## Calculated band gap, surface energy, ionisation energy and mean nearest-neighbour distance of films with (100) faces

This table gives band gap, surface energy, ionisation energy and mean nearest-neighbour distance for 9 films with (100) faces, all values calculated with AM05 in SIESTA.

\begin{tabular}{lrrrrrr}
\hline
crystal & crystal structure & film & band gap (eV) & surface energy (J/m²) & ionisation energy (eV) & mean nearest-neighbour distance (Å) \\
\hline
Cs5Sr2Sb3(100) & I4/mmm & 11.7 Å & 0.40 & 0.29 & 1.286 & 3.5828 \\
BaIF(100) & P4/nmm & 6.9 Å & 3.73 & 0.37 & 4.465 & 2.8852 \\
GaIn4As4P(100) & I-4m2 & 6.3 Å & 0.37 & 0.59 & 4.782 & 2.5787 \\
Cd2SeS(100) & Pmn2\_1 & 6.4 Å & 1.85 & 0.40 & 5.625 & 2.5237 \\
Zn5TeSe2S2(100) & I-4m2 & 8.1 Å & 1.81 & 0.39 & 5.171 & 2.3879 \\
SrZnNF(100) & P4/nmm & 5.5 Å & 0.98 & 1.03 & 3.192 & 2.1652 \\
ZrHfO4(100) & P2\_1 & 10.1 Å & 3.34 & 1.81 & 6.838 & 2.0519 \\
TiSnO4(100) & I-4m2 & 3.9 Å & 2.60 & 0.57 & 7.617 & 1.9135 \\
NbCuO3(100) & C2/m & 7.6 Å & 1.52 & 0.46 & 5.773 & 1.8440 \\
\hline
\end{tabular}

Among these crystals the ionisation energy is highest for TiSnO4(100) (7.617 eV) and lowest for Cs5Sr2Sb3(100) (1.286 eV). Ionisation energy and mean nearest-neighbour distance tend to move in opposite directions, a higher ionisation energy mostly going with a smaller mean nearest-neighbour distance. Although the ionisation energy of GaIn4As4P(100) is higher than that of SrZnNF(100) (4.782 eV against 3.192 eV), its mean nearest-neighbour distance is larger (2.5787 Å against 2.1652 Å). Crystals that contain oxygen, 3 in number, average an ionisation energy of 6.743 eV, the others 4.087 eV.